# Calculated density, mean nearest-neighbour distance and formation energy for crystals that contain tantalum

The workflow computed density, mean nearest-neighbour distance and formation energy for 8 crystals that contain tantalum. It used PBE as the method and VASP 6.6.1 as the program. The results are collected in the following table. Unlike the other values, the mean atomic mass requires no calculation. The formula determines it.

```
crystal            density (g/cm³)  mean nearest-neighbour distance (Å)  formation energy (eV/atom)  mean atomic mass (u)
TaAlAgRu (F-43m)             10.82                               2.7491                       −0.08                 104.2
Ta2NbAl9 (Fmmm)               6.05                               2.7237                       −0.36                  58.1
TaNiSi4 (R-3m)                6.48                               2.3726                       −0.20                  58.7
La2TaNbN4 (P-6m2)             9.37                               2.3202                       −1.20                  76.0
Ta2GeC (P-4m2)                9.76                               2.1953                        0.28                 111.6
TaVN2 (Imm2)                 10.91                               2.1273                       −1.14                  65.0
Ti3TaO8 (Cmmm)                5.65                               1.9860                       −2.98                  37.7
LaTa2AlO8 (C2)                6.72                               1.9349                       −2.95                  54.6
```

In this table, a higher formation energy tends to go with a larger mean nearest-neighbour distance. The tendency has exceptions. The tendency does not hold for every pair. For Ta2GeC, the formation energy is higher than for Ta2NbAl9 (0.28 eV/atom and −0.36 eV/atom), but the mean nearest-neighbour distance is smaller (2.1953 Å and 2.7237 Å). For TaAlAgRu, the mean nearest-neighbour distance is 2.7491 Å. No other crystal in the table reaches this value. At the other end, LaTa2AlO8 has the smallest mean nearest-neighbour distance, 1.9349 Å.